### Results for crystals of three elements: effective electron mass and mean nearest-neighbour distance

I ran PBEsol calculations in GPAW 26.7.0 for 9 crystals of three elements, and the table gives the resulting effective electron mass and mean nearest-neighbour distance.

```
crystal          electron mass (mₑ)  mean nearest-neighbour distance (Å)
CsBiTe2 (R-3m)                 0.14                               3.2975
AlInAs2 (P-4m2)                0.05                               2.5110
Mg5HgS6 (P3m1)                 0.24                               2.4578
ScAlP2 (P-4m2)                 0.48                               2.4277
MnCdS2 (Cm)                    0.26                               2.4189
MgSiP2 (I-42d)                 0.35                               2.3244
AlB2P3 (I-4m2)                 0.34                               2.0563
HfTiO4 (C2/m)                  0.79                               1.9643
MgSO4 (Cmcm)                   0.50                               1.5727
```

Of all the crystals in the table, HfTiO4 came out with the largest effective electron mass, 0.79 mₑ, while AlInAs2 came out with the smallest effective electron mass, 0.05 mₑ. There was a general tendency for a larger mean nearest-neighbour distance to go with a smaller effective electron mass. This did not hold for ScAlP2 compared with AlB2P3. With a larger mean nearest-neighbour distance of 2.4277 Å against 2.0563 Å, ScAlP2 still had a larger effective electron mass, 0.48 mₑ against 0.34 mₑ.